**Crystals of space group Pc that contain selenium: band gap and lattice parameter b**

Below are 8 crystals of space group Pc that contain selenium. For each one, the table gives band gap and lattice parameter b. The values come from PBE calculations in VASP.

| crystal | band gap (eV) | b (Å) |
|---|---|---|
| ZrWSe4 | 0.0 | 6.37 |
| HfSnSe4 | 0.0 | 6.76 |
| HfWSe4 | 0.0 | 6.37 |
| Ru2SnSeS2 | 0.0 | 6.09 |
| GaAgSeS | 0.5 | 8.35 |
| Zn3Cd3Te2Se2S2 | 0.6 | 8.54 |
| ZrHfSe4 | 0.7 | 6.72 |
| MgZnCd2Se4 | 1.0 | 8.54 |

There is a tendency here. A larger band gap mostly means a larger lattice parameter b. Compare ZrHfSe4 with GaAgSeS. ZrHfSe4 has the larger band gap: 0.7 eV against 0.5 eV. Its lattice parameter b is smaller, though: 6.72 Å against 8.35 Å.